### Calculated band gap and ionisation energy for films with (11-20) faces that contain sulfur

Below are the band gap and ionisation energy for 8 films with (11-20) faces that contain sulfur. All values are my own calculations, done with HSE06@PBE in GPAW. The geometries come from an earlier relaxation with PBE.

| crystal | crystal structure | film | band gap (eV) | ionisation energy (eV) |
|---|---|---|---|---|
| LiAlS2(11-20) | R3m | 3.8 Å | 4.56 | 7.168 |
| CdZnS2(11-20) | P3m1 | 4.0 Å | 3.66 | 7.056 |
| LiGaS2(11-20) | R3m | 9.0 Å | 2.84 | 6.632 |
| MgHgS2(11-20) | R3m | 6.2 Å | 2.67 | 6.549 |
| ZnCd2SeS2(11-20) | P3m1 | 6.2 Å | 2.66 | 6.531 |
| Cd5SeS4(11-20) | R3m | 6.3 Å | 2.51 | 6.484 |
| SnPbSeS(11-20) | R3m | 4.3 Å | 1.95 | 5.141 |
| NaS(11-20) | P6_3/mmc | 9.0 Å | 2.43 | 4.742 |

Sorting by band gap roughly sorts by ionisation energy too, since larger band gaps tend to come with higher ionisation energies. I note NaS(11-20) against SnPbSeS(11-20) as an exception: the band gap is 2.43 eV vs. 1.95 eV, so the band gap of NaS(11-20) is larger, while its ionisation energy, 4.742 eV, is lower than the 5.141 eV I get for SnPbSeS(11-20). The ionisation energy ranges from 4.742 eV for NaS(11-20) to 7.168 eV for LiAlS2(11-20).